# A table of minimum direct gaps for crystals that contain sulfur

For 12 crystals that contain sulfur, the minimum direct gaps were calculated with PBEsol in FLEUR, and the table gathers the results. The atomic positions and cell shapes were taken from r2SCAN relaxations done beforehand. No calculation is behind the mean atomic mass. The formula of each crystal determines it.

| crystal | minimum direct gap (eV) | mean atomic mass (u) |
|---|---|---|
| Pb2SeS (R-3m) | 0.31 | 131 |
| PtS (P4_2/mmc) | 0.42 | 114 |
| CdAgAuSiS4 (I-4) | 0.57 | 72 |
| CdPbSeS (P3m1) | 0.77 | 108 |
| CdCuAgSiS4 (I-4) | 0.83 | 55 |
| CdS (zinc blende) | 0.95 | 72 |
| HfS2 (Pca2_1) | 1.39 | 81 |
| CdPbS2 (P3m1) | 1.83 | 96 |
| Ba2CdS3 (Pnma) | 2.03 | 81 |
| K2Y2S3O (Pm) | 2.23 | 46 |
| Be2SeS (P-4m2) | 2.60 | 32 |
| La2SO2 (P-3m1) | 3.06 | 68 |

No other crystal in the table reaches the minimum direct gap of La2SO2, 3.06 eV, and none falls below that of Pb2SeS, 0.31 eV. Crystals with a larger minimum direct gap tend to have a lower mean atomic mass. The rule does not hold for every pair. Ba2CdS3 has a larger minimum direct gap than CdCuAgSiS4 (2.03 eV against 0.83 eV), yet a higher mean atomic mass (81 u against 55 u).